## Table of mean nearest-neighbour distance, band gap and density for crystals that contain sulfur

The mean nearest-neighbour distance, band gap and density in this table belong to 11 crystals that contain sulfur and result from calculations with LDA in GPAW 26.7.0.

```
crystal     structure  mean nearest-neighbour distance (Å)  band gap (eV)  density (g/cm³)
Mg2SeS           R-3m                               2.6128          1.875            3.644
Cu2S            Pn-3m                               2.0878          1.316            4.716
Zn2TeS          P-4m2                               2.3939          0.912            5.389
ZnAg2GeS4         I-4                               2.2988          0.793            4.966
Zn6Te2SeS3       P3m1                               2.3567          0.308            5.267
TaSn2Se3S3       P3m1                               2.5748          0.000            6.388
WMoC2S2            Cm                               1.8829          0.000            8.596
Hf2Ge2SeS        P4mm                               2.6485          0.000            9.857
HgS          P6_3/mmc                               2.4823          0.000            8.069
MgSnPbS3         P3m1                               2.7395          0.000            5.694
Nb2CS2          P-3m1                               2.3067          0.000            5.784
```

- Sort the table by band gap, and the density mostly decreases along it.
- Zn2TeS and ZnAg2GeS4 go against the tendency. The band gap of Zn2TeS is larger (0.912 eV, compared with 0.793 eV), and still its density is higher: 5.389 g/cm³ compared with 4.966 g/cm³.
- Of all entries, Hf2Ge2SeS shows the highest density (9.857 g/cm³) and Mg2SeS the lowest (3.644 g/cm³).